Calculated values of band gap and effective electron mass across crystals that contain titanium

For 20 crystals that contain titanium, we report the band gap and effective electron mass as obtained from calculations with PBE, run in CP2K 2026.2. The geometries come from an earlier relaxation with r2SCAN and were kept as they were for the present calculations. The mean atomic mass in the table is not a result of the calculations but follows directly from the chemical formula.

| crystal | band gap (eV) | mean atomic mass (u) | electron mass (mₑ) |
|---|---|---|---|
| Hf4Ti2SiGeO16 (P-4m2) | 3.8 | 48.6 | 1.71 |
| Hf3TiO8 (I-42m) | 3.4 | 59.3 | 2.97 |
| TiO2 (Fd-3m) | 3.3 | 26.6 | 0.94 |
| LiTi2BiO6 (R3) | 2.7 | 40.8 | 1.61 |
| Ba3Hf2TiO9 (P-3m1) | 2.6 | 64.1 | 0.68 |
| Ba2HfTiO6 (Fm-3m) | 2.4 | 59.7 | 0.63 |
| Ba2ZrTiO6 (P4mm) | 2.3 | 51.0 | 0.61 |
| Sr2HfTiO6 (Pmm2) | 2.3 | 49.8 | 1.30 |
| Cs2TiCl6 (Fm-3m) | 2.3 | 58.5 | 2.93 |
| BaTi2PbO6 (Amm2) | 2.2 | 53.6 | 0.79 |
| ZrTiO4 (Pmmn) | 2.2 | 33.8 | 0.93 |
| Ba3HfTi2O9 (P-3m1) | 2.1 | 55.3 | 0.62 |
| ZrTi3O8 (Immm) | 1.9 | 30.2 | 0.98 |
| NaLaTi2O6 (P4/mmm) | 1.9 | 35.4 | 0.60 |
| SrTiO3 (Imma) | 1.9 | 36.7 | 0.58 |
| Ca2TiSnO6 (P4/mmm) | 1.8 | 34.3 | 0.65 |
| Ba2SrTi3O9 (Pmm2) | 1.8 | 43.3 | 0.58 |
| SrTiAl2O6 (I-42m) | 1.4 | 28.5 | 1.34 |
| Sc2TiFeO6 (Amm2) | 0.8 | 29.0 | 2.14 |
| TiRuO3 (R3c) | 0.5 | 39.4 | 1.36 |

Splitting the table into the 6 crystals that contain barium and all others gives mean effective electron masses of 0.65 mₑ and 1.43 mₑ, respectively. The effective electron masses do not follow the band gaps in any clear way across this set.